### The mean nearest-neighbour distance and formation energy of crystals that contain aluminium

For 11 crystals that contain aluminium, the mean nearest-neighbour distance and formation energy were calculated with PBE using VASP 6.6.1, and the results are collected in the table below.

| crystal | structure | mean nearest-neighbour distance (Å) | formation energy (eV/atom) |
|---|---|---|---|
| AlCu6Sn | Pmm2 | 2.6009 | -0.08 |
| Al3In2Sb4As | R3m | 2.6953 | -0.14 |
| AlFeBi2O6 | Fm-3m | 2.0551 | -1.50 |
| Zr2NbMn8Al | P3m1 | 2.4990 | -0.22 |
| AlGaIn2Sb2As2 | P1 | 2.6029 | -0.19 |
| Al2Ga6P7N | Pm | 2.2792 | -0.41 |
| AlGaF6 | R-3 | 1.8391 | -3.06 |
| AlB4P5 | Cm | 2.0134 | -0.32 |
| AlSbAs2 | P-4m2 | 2.5791 | 0.02 |
| YScAlN3 | C2/c | 2.1463 | -1.41 |
| ScAl2InN4 | P3m1 | 1.9734 | -0.98 |

Among these crystals, the mean nearest-neighbour distance is largest for Al3In2Sb4As (2.6953 Å) and smallest for AlGaF6 (1.8391 Å). As a general tendency, rather than a rule, the crystals with a higher formation energy are also those with a larger mean nearest-neighbour distance.

The tendency does not hold for AlB4P5 and YScAlN3. The formation energy is -0.32 eV/atom for AlB4P5 and -1.41 eV/atom for YScAlN3, but the mean nearest-neighbour distance of AlB4P5, 2.0134 Å, is smaller than the 2.1463 Å of YScAlN3. The same irregularity appears for AlSbAs2 relative to Al3In2Sb4As. Here AlSbAs2 has the higher formation energy of the two, with 0.02 eV/atom against -0.14 eV/atom, and yet its mean nearest-neighbour distance is smaller, amounting to 2.5791 Å as against 2.6953 Å for Al3In2Sb4As.